**Crystals that contain gallium and their computed maximum zone-centre phonon frequency without LO shift, elastic constant C44 and elastic constant C13**

Here we have 8 crystals that contain gallium. Their maximum zone-centre phonon frequency without LO shift, elastic constant C44 and elastic constant C13 were computed with SevenNet-0, using SevenNet 0.13.0.

<table>
<tr><th>crystal</th><th>structure</th><th>max. phonon at Γ, no LO shift (cm⁻¹)</th><th>C44 (GPa)</th><th>C13 (GPa)</th></tr>
<tr><td>Li2GaBC2</td><td>P-6m2</td><td>805</td><td>35.84</td><td>16</td></tr>
<tr><td>GaAgSn2O6</td><td>R3</td><td>632</td><td>32.78</td><td>85</td></tr>
<tr><td>GaInS3</td><td>P6_3/mmc</td><td>304</td><td>29.03</td><td>51</td></tr>
<tr><td>AlGa2SbAs2</td><td>P3m1</td><td>281</td><td>19.42</td><td>34</td></tr>
<tr><td>GaInSe3</td><td>R3c</td><td>240</td><td>0.22</td><td>15</td></tr>
<tr><td>Ga3CoCu</td><td>P3m1</td><td>231</td><td>21.21</td><td>81</td></tr>
<tr><td>GaIn2BiSe6</td><td>R3</td><td>177</td><td>6.99</td><td>35</td></tr>
<tr><td>LaGaHg</td><td>P-6m2</td><td>137</td><td>14.89</td><td>43</td></tr>
</table>

As a rule, crystals with a higher maximum zone-centre phonon frequency without LO shift here also have a higher elastic constant C44, though not every pair follows it. The tendency does not hold for GaInSe3 compared with LaGaHg. Although the maximum zone-centre phonon frequency without LO shift of GaInSe3 is higher, at 240 cm⁻¹ against 137 cm⁻¹, its elastic constant C44 of 0.22 GPa is lower than the 14.89 GPa of LaGaHg.